The table lists effective electron mass, volume per atom and band gap for 17 crystals of space group Pm that contain oxygen. All values were calculated with PBEsol in VASP 6.6.1.

\begin{tabular}{lrrr}
\hline
crystal & electron mass (mₑ) & volume per atom (Å³) & band gap (eV) \\
\hline
YBiH2O4 & 0.521 & 11.60 & 2.6 \\
BaCaTi2O6 & 0.673 & 12.16 & 2.1 \\
BaCaHf2O6 & 0.546 & 14.00 & 3.4 \\
Mg2ZnCdS2O2 & 0.206 & 16.91 & 1.2 \\
Zn2AlGa2InO8 & 0.220 & 10.97 & 1.5 \\
K2NaTaNb2O9 & 0.448 & 12.62 & 1.9 \\
ZnBe3SeO3 & 0.365 & 10.85 & 0.3 \\
WGeO5 & 0.662 & 11.35 & 0.9 \\
HfW2SnO10 & 0.910 & 12.80 & 1.6 \\
CaMg7O2F12 & 0.481 & 10.90 & 5.0 \\
Rb2TaNbO6 & 0.533 & 13.25 & 2.0 \\
YAl2GaO6 & 0.403 & 11.24 & 2.1 \\
K8Si3SnO12 & 0.493 & 14.87 & 3.0 \\
BaCaZr2O6 & 0.570 & 14.41 & 3.1 \\
GdYH2O4 & 1.571 & 11.05 & 3.4 \\
Rb2S3N2O3 & 1.225 & 21.79 & 1.1 \\
Lu3AlO6 & 0.344 & 12.84 & 2.0 \\
\hline
\end{tabular}

GdYH2O4 has the largest effective electron mass, at 1.571 mₑ. Mg2ZnCdS2O2 has the smallest, at 0.206 mₑ. Knowing the effective electron mass of a crystal here does not help to guess its band gap.

Now a series with one element going down a group: BaCaTi2O6 0.673 mₑ, BaCaZr2O6 0.570 mₑ, BaCaHf2O6 0.546 mₑ. The effective electron mass falls at each step. Split the table in two. The 3 crystals that contain zinc have a mean effective electron mass of 0.264 mₑ. The rest have a mean of 0.670 mₑ.